r2SCAN+D3(BJ)-ATM calculations in the unnamed plane-wave code give the change in volume per atom, substitution energy and distance to the site's neighbours shown below for 7 copper-doped crystals.

<table>
<tr><th>crystal</th><th>crystal structure</th><th>defect</th><th>change in volume (%)</th><th>substitution energy (eV)</th><th>mean distance to neighbours (Å)</th></tr>
<tr><td>GeO2</td><td>Pbcn</td><td>Cu-doped, cell of 24 atoms</td><td>0.57</td><td>5.524</td><td>1.93</td></tr>
<tr><td>GaAs</td><td>zinc blende</td><td>Cu-doped, cell of 32 atoms</td><td>-0.84</td><td>2.001</td><td>2.35</td></tr>
<tr><td>CaF2</td><td>fluorite</td><td>Cu-doped, cell of 24 atoms</td><td>-1.72</td><td>8.336</td><td>2.27</td></tr>
<tr><td>CdSe</td><td>rock salt</td><td>Cu-doped, cell of 32 atoms</td><td>-0.83</td><td>1.669</td><td>2.70</td></tr>
<tr><td>MgGeP2</td><td>I-42d</td><td>Cu-doped, cell of 40 atoms</td><td>-1.65</td><td>1.846</td><td>2.32</td></tr>
<tr><td>MgWO4</td><td>P2/c</td><td>Cu-doped, cell of 24 atoms</td><td>-0.19</td><td>5.414</td><td>2.08</td></tr>
<tr><td>CdTe</td><td>wurtzite</td><td>Cu-doped, cell of 36 atoms</td><td>-1.99</td><td>1.521</td><td>2.59</td></tr>
</table>

Broadly, a crystal with a larger distance to the site's neighbours has a lower substitution energy. Compared with Cu-doped MgGeP2, Cu-doped GaAs has a larger distance to the site's neighbours (2.35 Å, 2.32 Å) and still a higher substitution energy (2.001 eV, 1.846 eV). Cu-doped CaF2 shows the highest substitution energy here (8.336 eV), while Cu-doped CdTe shows the lowest (1.521 eV).